# Crystals of space group P4/mmm and their Poisson's ratio and elastic constant C11

The table lists the Poisson's ratio and elastic constant C11 of 11 crystals of space group P4/mmm. All values were calculated with PET-MAD-S 1.6 in UPET 0.3.1.

| crystal | Poisson's ratio | C11 (GPa) |
|---|---|---|
| TiNb3 | 0.45 | 144 |
| Pt5PbSb | 0.40 | 191 |
| TaNbRu2 | 0.38 | 318 |
| LaSnPb2 | 0.34 | 59 |
| ZnSnSeS | 0.30 | 111 |
| V2PC | 0.30 | 345 |
| HfTeF2 | 0.29 | 220 |
| HfTaC2 | 0.23 | 442 |
| ZrNbC2 | 0.22 | 466 |
| HfNbC2 | 0.21 | 489 |
| TiNbC2 | 0.21 | 481 |

As a rule, a higher Poisson's ratio goes with a lower elastic constant C11 in this table. Not every pair follows the trend. For TaNbRu2, the Poisson's ratio is 0.38 and the elastic constant C11 is 318 GPa. For ZnSnSeS, they are 0.30 and 111 GPa. So TaNbRu2 has the higher Poisson's ratio but the higher elastic constant C11. The series TiNbC2 481 GPa, ZrNbC2 466 GPa, HfNbC2 489 GPa replaces one element by the next one down the group. The elastic constant C11 shows no steady trend.